### Computed electron affinity and minimum direct gap of films with (100) faces that contain selenium

Below are the electron affinity and minimum direct gap of 10 films with (100) faces that contain selenium. None of these numbers are measured. They come from r2SCAN calculations done in VASP 6.6.1.

```
crystal	crystal structure	film	electron affinity (eV)	minimum direct gap (eV)
GaTlSe2(100)	I4/mcm	11.9 Å	4.961	1.04
Pb4TeSeS2(100)	C2/m	7.0 Å	4.688	0.72
Ag2HgGeSe4(100)	I-42m	5.9 Å	4.498	1.44
Ga2SeS(100)	Pmn2_1	9.3 Å	4.040	1.77
Cd3Se2S(100)	Imm2	6.5 Å	3.994	1.96
Cd3SeS2(100)	Imm2	4.2 Å	3.699	2.43
Cd3TeSeS(100)	Imm2	4.4 Å	3.591	2.01
Cd5Te4Se(100)	I-4m2	4.5 Å	3.511	2.12
Cd2TeSe(100)	Pmn2_1	4.5 Å	3.484	2.33
Pb2SeS(100)	Pmn2_1	8.6 Å	3.278	1.48
```

At the top end of the minimum direct gap column sits Cd3SeS2(100) with 2.43 eV. At the bottom end sits Pb4TeSeS2(100) with 0.72 eV. The electron affinity and the minimum direct gap broadly run in opposite directions here. A larger electron affinity usually means a smaller minimum direct gap, though not in every case. Cd3SeS2(100) goes against this. Its electron affinity is larger than that of Pb2SeS(100) (3.699 eV against 3.278 eV), yet its minimum direct gap is larger (2.43 eV against 1.48 eV). Among the crystals, 5 contain cadmium. Their average minimum direct gap is 2.17 eV, against 1.29 eV for the rest of the table.